Films with (11-20) faces: mean nearest-neighbour distance, density of states near the Fermi level and work function

Below are mean nearest-neighbour distance, density of states near the Fermi level and work function for 11 films with (11-20) faces. These are calculated values, obtained with PBE in CP2K.

| crystal | crystal structure | film | mean nearest-neighbour distance (Å) | DOS within 0.2 eV of the Fermi level (states/eV per atom) | work function (eV) |
|---|---|---|---|---|---|
| Zr2Hf3W5C5(11-20) | – | 8 Å, Zr at the surface | 2.112 | 0.70 | 3.3 |
| TiCuO2(11-20) | R-3m | 5.8 Å | 1.921 | 0.72 | 3.3 |
| TiNbC(11-20) | P3m1 | 4.6 Å | 2.055 | 0.69 | 3.4 |
| Ca2LaSi6(11-20) | – | 12 Å, La at the surface | 2.606 | 0.27 | 3.7 |
| TaNbC2(11-20) | P-6m2 | 9.1 Å | 2.160 | 0.58 | 4.0 |
| TiMoN2(11-20) | P-6m2 | 8.7 Å | 2.060 | 0.67 | 4.0 |
| TaC(11-20) | P6_3/mmc | 5.6 Å | 2.077 | 0.41 | 4.0 |
| NbN(11-20) | WC type | 7.3 Å | 2.158 | 0.55 | 4.0 |
| MoC(11-20) | WC type | 8.7 Å | 2.135 | 0.46 | 4.3 |
| Ta10Si2C3S5(11-20) | – | 8 Å, Si at the surface | 2.278 | 0.51 | 4.7 |
| Si4GeC(11-20) | P3m1 | 7.3 Å | 2.118 | 0.18 | 4.7 |

In most cases, the crystal with the larger work function has the lower density of states near the Fermi level. Compare Ta10Si2C3S5(11-20) with Ca2LaSi6(11-20). The work function is 4.7 eV for Ta10Si2C3S5(11-20) and 3.7 eV for Ca2LaSi6(11-20). The density of states near the Fermi level is 0.51 states/eV per atom for Ta10Si2C3S5(11-20) and 0.27 states/eV per atom for Ca2LaSi6(11-20), so Ta10Si2C3S5(11-20) has the higher density of states near the Fermi level despite its larger work function. Splitting the table, the 3 crystals that contain silicon average 0.32 states/eV per atom in density of states near the Fermi level. The others average 0.60 states/eV per atom.